**Results for crystals that contain indium: elastic constant C13 and maximum zone-centre phonon frequency without LO shift**

For 13 crystals that contain indium, the elastic constant C13 and maximum zone-centre phonon frequency without LO shift were computed at the MACE-MPA-0+D3(BJ) level with MACE. The table gives the results.

```
crystal      structure  C13 (GPa)  max. phonon at Γ, no LO shift (cm⁻¹)
ScAlIn2O6           R3      109.1                                 634.5
Al2GaInSe6       P-6m2       34.2                                 319.4
LaIn2AsO6        P-3m1       85.7                                 570.8
AlGaIn2O6        P-6m2      120.7                                 704.4
Al5InP6           P31m       52.9                                 425.1
LaInTe3           P3m1       30.3                                 179.7
AlGa2In2Sb5        R3m       29.6                                 292.5
LaScIn2O6        P-3m1      111.5                                 609.4
InSbSe3            R3m       21.6                                 216.4
InSe             P-6m2        9.4                                 223.2
AlInO3             R-3      118.3                                 671.5
Sc2AlInO6           R3      110.2                                 650.4
NbInC2          P6_3mc       79.3                                 503.7
```

The maximum zone-centre phonon frequency without LO shift is highest for AlGaIn2O6 at 704.4 cm⁻¹ and lowest for LaInTe3 at 179.7 cm⁻¹. The elastic constant C13 and the maximum zone-centre phonon frequency without LO shift tend to move together. Where the elastic constant C13 is higher, the maximum zone-centre phonon frequency without LO shift is mostly higher too. Compare LaInTe3 and InSe: the elastic constant C13 is 30.3 GPa for LaInTe3 and 9.4 GPa for InSe, while the maximum zone-centre phonon frequency without LO shift is 179.7 cm⁻¹ and 223.2 cm⁻¹. Against the tendency, the maximum zone-centre phonon frequency without LO shift of LaInTe3 is lower.

These results say nothing about whether every crystal here can be made. Some of them exist only on paper.